For 7 crystals of three elements, we calculated the minimum direct gaps with PBEsol, using SIESTA 5.4.2. The results are collected in the table that follows. The atomic positions and cell shapes come from an earlier relaxation with r2SCAN, a different method from the one used for the values themselves. The mean atomic mass was not computed in the calculations but derived from the formula.

```
crystal	structure	mean atomic mass (u)	minimum direct gap (eV)
Y4InN5	R-3m	54	1.13
Cs3YBr6	Fm-3m	97	4.13
Ba2ZrO4	I4/mmm	61	3.13
NaNbO3	Cmcm	33	1.70
Cd2As2O7	C2/m	44	2.04
MgGa2O4	Imma	33	2.63
La3NbO7	Cmcm	57	3.05
```

The minimum direct gap and the mean atomic mass are broadly linked, in that crystals with a larger minimum direct gap mostly show a higher mean atomic mass. The tendency does not hold everywhere. Compared with Y4InN5, MgGa2O4 has a larger minimum direct gap (2.63 eV against 1.13 eV) but a lower mean atomic mass (33 u against 54 u).